### Results for crystals that contain oxygen, volume per atom and density

Below, the volume per atom and density of 11 crystals that contain oxygen are shown. These values were obtained from r2SCAN+D3(BJ) calculations in VASP. The column of mean atomic mass comes from the formula, not from the calculations.

```
crystal    structure  volume per atom (Å³)  density (g/cm³)  mean atomic mass (u)
SnPbO2        P2_1/m                 18.74             7.93                 89.48
Bi2SeO5         Aem2                 15.80             7.58                 72.12
SnO           P4/nmm                 17.23             6.49                 67.35
WO3             Cmcm                 15.94             6.04                 57.96
SrSnO3        I4/mcm                 13.17             6.41                 50.87
AuO2F6           P-1                 12.52             5.05                 38.11
Zn2SO4          P2/c                 13.65             3.94                 32.40
Na2LiSbO4      P-6m2                 12.50             3.96                 29.83
MgGa2SiO6      P-6m2                  9.89             4.83                 28.78
BaP2H4O4        Ccce                 12.95             3.12                 24.30
SiO2            P2_1                 14.41             2.31                 20.03
```

Of all entries, the volume per atom of SnPbO2 is largest (18.74 Å³). That of MgGa2SiO6 is smallest (9.89 Å³). Crystals with a larger volume per atom mostly have a higher mean atomic mass as well. This is a tendency, not a strict rule. Against this tendency, the mean atomic mass of SiO2 (20.03 u) is lower than that of AuO2F6 (38.11 u), although SiO2 has a larger volume per atom (14.41 Å³ against 12.52 Å³). Averaged over the 3 crystals that contain tin, the volume per atom is 16.38 Å³. Averaged over the others, it is 13.46 Å³.